# A table of density of states near the Fermi level and work function for films with (10-10) faces

We used SIESTA 5.4.2 with PBEsol to calculate the density of states near the Fermi level and work function of 17 films with (10-10) faces. The table shows what came out. We did not relax the structures in this step. They had already been relaxed with PBE.

```
crystal          crystal structure    film  DOS within 0.2 eV of the Fermi level (states/eV per atom)  work function (eV)
Li5Bi(10-10)                   R32   9.1 Å                                                       0.36                2.46
ZrN(10-10)               NiAs type   8.3 Å                                                       0.37                2.71
NbN(10-10)               NiAs type   7.7 Å                                                       0.46                3.14
ZrHf2CN2(10-10)              P-3m1   5.6 Å                                                       0.48                3.47
TiNbC2(10-10)                 R-3m   3.6 Å                                                       0.38                3.57
HfOs2(10-10)              P6_3/mmc  13.5 Å                                                       1.14                3.78
TiWC2(10-10)                  R-3m   3.5 Å                                                       0.54                3.91
NbVC2(10-10)                  R-3m   5.3 Å                                                       0.50                3.97
TaNbN2(10-10)                P-3m1   5.1 Å                                                       0.63                4.02
Al2Cu(10-10)             CdI2 type   7.5 Å                                                       0.34                4.05
GePb2C(10-10)               P6_3mc   3.6 Å                                                       0.17                4.16
ReMo(10-10)                   R-3m   5.6 Å                                                       1.28                4.16
AlW2N(10-10)              P6_3/mmc   4.9 Å                                                       0.77                4.36
Ru(10-10)                      hcp   9.4 Å                                                       1.38                4.62
NiPdSi(10-10)                P-62m  10.7 Å                                                       0.34                4.67
CrSb(10-10)              NiAs type   3.5 Å                                                       1.09                4.74
SiC(10-10)               NiAs type   9.9 Å                                                       0.43                5.94
```

Of all the crystals in the table, Ru(10-10) has the highest density of states near the Fermi level (1.38 states/eV per atom) and GePb2C(10-10) the lowest (0.17 states/eV per atom). The density of states near the Fermi level and the work function do not seem to be connected in any clear way here. For the 6 crystals in the table that contain carbon, the mean density of states near the Fermi level comes to 0.42 states/eV per atom. For all the others it is 0.74 states/eV per atom.